Using the unnamed code at the PBEsol level, we obtain the substitution energy, maximum atomic spin moment and maximum gap near the Fermi level for 9 tellurium-doped crystals. The table below summarizes them.

```
crystal    crystal structure                      defect  substitution energy (eV)  max. spin moment of an atom (μB)  max. gap near the Fermi level (eV)
TlAg2I3                 Cmcm  Te-doped, cell of 24 atoms                       1.6                             0.248                               1.338
CaF2                fluorite  Te-doped, cell of 24 atoms                       9.7                             0.622                               3.107
Sr2CrClO4               Pbcm  Te-doped, cell of 32 atoms                       2.8                             0.593                               0.355
Cs6Cl4O                 R-3c  Te-doped, cell of 44 atoms                       3.0                             0.234                               2.317
KClO3                 P2_1/m  Te-doped, cell of 40 atoms                      −0.9                             0.224                               4.308
K3I2Cl                 P-3m1  Te-doped, cell of 24 atoms                       2.8                             0.609                               2.823
Cs2PtIBr3               Amm2  Te-doped, cell of 28 atoms                       1.8                             0.239                               0.878
GaN                 wurtzite  Te-doped, cell of 36 atoms                       6.3                             0.145                               0.903
MgO2                    Pa-3  Te-doped, cell of 48 atoms                       8.1                             0.152                               0.854
```

For the maximum gap near the Fermi level, Te-doped KClO3 marks the upper end of the table at 4.308 eV, and Te-doped Sr2CrClO4 marks the lower end at 0.355 eV. Knowing the maximum gap near the Fermi level of a crystal in this table tells little about its maximum atomic spin moment.

The calculations treat the defects as neutral and take the pure elements as the source and sink of the exchanged atoms.